We calculated work function and density of states near the Fermi level for 11 films that contain hafnium. The method was PBEsol and the program was VASP 6.6.1. The results are collected in the table below. Before these calculations, each structure had been relaxed with PBE.

```
crystal          crystal structure                     film  work function (eV)  DOS within 0.2 eV of the Fermi level (states/eV per atom)
ScZrHf2Si4(100)                  –  11 Å, Sc at the surface               3.609                                                        0.5
HfTa2NbO8(010)                Imm2                   10.5 Å               3.461                                                        0.4
HfSi(001)                        –   8 Å, Hf at the surface               4.097                                                        0.8
Hf2Nb3N5(11-20)                  –   8 Å, Hf at the surface               3.946                                                        0.6
HfSn2(0001)                 P6_222                    7.7 Å               4.114                                                        0.9
Hf3Ge2(100)                 P4/mbm                   10.8 Å               3.931                                                        0.9
HfPdBi(110)                   I4mm                    7.2 Å               3.999                                                        1.0
ZrHf2TiSi4(100)                  –  11 Å, Ti at the surface               4.045                                                        0.6
Hf2PtSi3(001)                    –   8 Å, Pt at the surface               4.885                                                        0.7
HfMoN2(11-20)                P-6m2                    5.5 Å               3.607                                                        0.3
HfTi4N5(001)                  Immm                   22.9 Å               3.091                                                        0.4
```

Compare the columns for density of states near the Fermi level and work function. Where the density of states near the Fermi level is higher, the work function is mostly larger too. HfPdBi(110) and Hf2PtSi3(001) go against this tendency. HfPdBi(110) has the higher density of states near the Fermi level of the two (1.0 states/eV per atom and 0.7 states/eV per atom), but its work function of 3.999 eV is smaller than that of Hf2PtSi3(001), which is 4.885 eV. Another exception is Hf3Ge2(100) compared with ZrHf2TiSi4(100). Hf3Ge2(100) has the higher density of states near the Fermi level, 0.9 states/eV per atom against 0.6 states/eV per atom. Yet its work function is smaller, 3.931 eV compared with 4.045 eV. Of all the crystals here, Hf2PtSi3(001) has the largest work function, with 4.885 eV. The smallest work function is found for HfTi4N5(001), with 3.091 eV.